**Table of formation energy, density, mean nearest-neighbour distance and band gap for crystals that contain silicon**

The table below lists the formation energy, density, mean nearest-neighbour distance and band gap of 11 crystals that contain silicon, all calculated with BLYP+D3(BJ) in SIESTA.

| crystal | structure | formation energy (eV/atom) | density (g/cm³) | mean nearest-neighbour distance (Å) | band gap (eV) |
|---|---|---|---|---|---|
| SiO2 | C2 | −2.65 | 1.963 | 1.640 | 6.053 |
| Mg2Si | antifluorite | −0.22 | 2.091 | 2.705 | 0.451 |
| SiO2 | P6_222 | −2.73 | 2.392 | 1.630 | 5.597 |
| Sr2Si | antifluorite | −0.54 | 3.169 | 3.259 | 0.913 |
| SiO2 | I4_1/amd | −2.67 | 3.779 | 1.778 | 5.872 |
| Ba2Si | antifluorite | −0.45 | 4.009 | 3.440 | 0.353 |
| Mg2SiGeO6 | R3 | −2.63 | 4.292 | 1.867 | 4.194 |
| Sr6SiGeO2 | Imm2 | −1.78 | 4.348 | 2.652 | 0.215 |
| CuSiO3 | R3c | −1.67 | 5.368 | 1.827 | 0.000 |
| ZnSiO3 | R3c | −2.23 | 5.457 | 1.837 | 3.773 |
| CdSiO3 | R-3c | −2.06 | 6.581 | 1.920 | 2.501 |

With 3.440 Å, Ba2Si shows the largest mean nearest-neighbour distance in the table, while the smallest mean nearest-neighbour distance, 1.630 Å, belongs to SiO2 (P6_222). In most cases, a larger mean nearest-neighbour distance goes together with a higher formation energy. One deviation concerns Mg2SiGeO6 and CuSiO3, where the mean nearest-neighbour distance is larger for Mg2SiGeO6 (1.867 Å, compared with 1.827 Å for CuSiO3) but the formation energy of Mg2SiGeO6 (−2.63 eV/atom) is lower than that of CuSiO3 (−1.67 eV/atom). Close agreement in mean nearest-neighbour distance between Mg2Si (2.705 Å) and Sr6SiGeO2 (2.652 Å) is not matched by their formation energy, which is −0.22 eV/atom and −1.78 eV/atom. With BLYP+D3(BJ), calculated band gaps are usually smaller than the measured values.